The table lists the product of resistivity and mean free path, Drude plasma energy and elastic constant C33 of 11 crystals that contain carbon. All values were calculated with PBEsol in the unnamed code.

| crystal | structure | resistivity × mean free path (×10⁻¹⁶ Ω m²) | Drude plasma energy (eV) | C33 (GPa) |
|---|---|---|---|---|
| Ti2MoCN2 | P3m1 | 8.03 | 5.86 | 500.2 |
| Zr2PC | P-3m1 | 13.37 | 3.70 | 277.1 |
| ZrHf2CN2 | P-3m1 | 8.75 | 7.31 | 467.2 |
| MoGeC2 | R3m | 19.83 | 3.15 | 402.9 |
| ZrV2C3 | I4/mmm | 8.69 | 4.84 | 593.0 |
| HfTi2CN2 | I4/mmm | 8.39 | 6.23 | 637.9 |
| HfWC | P3m1 | 50.26 | 1.61 | 470.3 |
| HfMoCN | P3m1 | 16.05 | 3.53 | 768.9 |
| WC | WC type | 24.80 | 3.31 | 989.0 |
| HfTi2CN2 | I4mm | 9.78 | 5.78 | 534.6 |
| Ti2AsC | R-3m | 8.92 | 4.40 | 211.6 |

The highest elastic constant C33 in the table belongs to WC, with 989.0 GPa. The lowest belongs to Ti2AsC, with 211.6 GPa. No clear tendency links the elastic constant C33 to the Drude plasma energy here.

Whether all of these crystals can be made is not settled by calculations of this kind. Some are known only on paper.